**Mean nearest-neighbour distance and elastic constant C11 of crystals of space group P-42m**

The table below lists the mean nearest-neighbour distance and elastic constant C11 of 13 crystals of space group P-42m, which we calculate with PBE in VASP 6.6.1. These results say nothing about whether every crystal here can actually be made. Some exist only on paper.

```
crystal	mean nearest-neighbour distance (Å)	C11 (GPa)
Si6GeSn	2.422	129.2
ScAl2InN4	1.983	207.3
B4SbAs2P	2.064	252.7
Sc2GaInN4	2.056	177.0
Zn6BeCdS8	2.302	96.2
AlGaIn2As4	2.544	79.2
Al4SbAs2P	2.473	100.0
AlGaIn2N4	1.998	206.4
Li2HgI4	2.801	13.7
Al2GaInSb4	2.725	69.9
Y2GaInN4	2.112	151.3
Zr2HfSnO8	2.075	307.0
Al2GaInN4	1.960	242.8
```

At the top of the range for elastic constant C11 stands Zr2HfSnO8 with 307.0 GPa. At the bottom stands Li2HgI4 with 13.7 GPa. In most cases, a higher elastic constant C11 goes together with a smaller mean nearest-neighbour distance. One departure is seen for Zr2HfSnO8, whose elastic constant C11 of 307.0 GPa is higher than the 207.3 GPa of ScAl2InN4, while its mean nearest-neighbour distance of 2.075 Å is larger than the 1.983 Å of ScAl2InN4. B4SbAs2P and AlGaIn2N4 likewise go against it. With 252.7 GPa, B4SbAs2P has a higher elastic constant C11 than AlGaIn2N4 with 206.4 GPa, yet the mean nearest-neighbour distance of B4SbAs2P (2.064 Å) is larger than that of AlGaIn2N4 (1.998 Å).